**Net spin moments per atom of crystals that contain oxygen**

Below are calculated net spin moments per atom for 20 crystals that contain oxygen. Method: PBEsol, program: GPAW 26.7.0. These runs start from structures that PBE had already relaxed. Mean atomic mass is listed for reference. It follows from the formula.

| crystal | structure | mean atomic mass (u) | net moment per atom (μB) |
|---|---|---|---|
| Co3O4 | Fd-3m | 34 | 0.00 |
| SrRuO3 | P4/mmm | 47 | 0.00 |
| MoSnO4 | Cmmm | 46 | 0.00 |
| InFe3O6 | R3 | 38 | 0.50 |
| GaFeO3 | R32 | 35 | 1.00 |
| Li2FeCo3O8 | R3m | 27 | 0.21 |
| VIr3O8 | Cmmm | 63 | 0.05 |
| SrFeNO2 | P4/mmm | 38 | 0.42 |
| MoO2 | P4_2/mnm | 43 | 0.64 |
| LiNiO2 | C2/m | 24 | 0.25 |
| Ga2CoO4 | spinel | 37 | 0.00 |
| NiPO4 | P3_121 | 26 | 0.50 |
| CuO2 | Fd-3m | 32 | 0.32 |
| CrMoO4 | Cmmm | 35 | 0.00 |
| CaFe2PbO6 | P4/mmm | 45 | 0.71 |
| MnFeP2O6 | R3 | 27 | 0.10 |
| VCrO4 | Cmmm | 28 | 0.50 |
| TiVO4 | Pmc2_1 | 27 | 0.17 |
| V3WO8 | Pmmm | 39 | 0.33 |
| VWO4 | P2_1/c | 50 | 0.35 |

The 3 crystals that contain cobalt have a mean net spin moment per atom of 0.07 μB, the others one of 0.34 μB. Sorting by net spin moment per atom tells little about mean atomic mass. The two look unrelated in this set.